Table of surface energy and mean nearest-neighbour distance for films with (010) faces

Calculated surface energy and mean nearest-neighbour distance for 12 films with (010) faces. Method MEAM, program LAMMPS.

| crystal | crystal structure | film | surface energy (J/m²) | mean nearest-neighbour distance (Å) |
|---|---|---|---|---|
| Al3CoNi2(010) | P2_1/m | 4.0 Å | 1.4 | 2.401 |
| FeCo(010) | Cmmm | 8.0 Å | 2.2 | 2.407 |
| Fe5Co(010) | Cmmm | 6.0 Å | 2.3 | 2.439 |
| MnFe3(010) | Cmmm | 4.0 Å | 2.1 | 2.440 |
| MnFe2Co(010) | Imm2 | 4.0 Å | 2.0 | 2.456 |
| Ni2Pt(010) | P2_1/m | 6.7 Å | 1.9 | 2.458 |
| NiCu5(010) | C2/m | 11.3 Å | 1.4 | 2.491 |
| Al6Co(010) | Immm | 3.8 Å | 0.9 | 2.493 |
| Cu3Pt(010) | C2/m | 8.1 Å | 1.7 | 2.509 |
| VNi2(010) | Immm | 7.1 Å | 2.5 | 2.515 |
| VPt2(010) | Immm | 3.8 Å | 3.1 | 2.552 |
| Cu5Pt(010) | Cmmm | 21.5 Å | 1.3 | 2.561 |

Checked surface energy against mean nearest-neighbour distance: no clear connection in these data. Of all entries, Cu5Pt(010) has the largest mean nearest-neighbour distance and Al3CoNi2(010) the smallest (2.561 Å and 2.401 Å).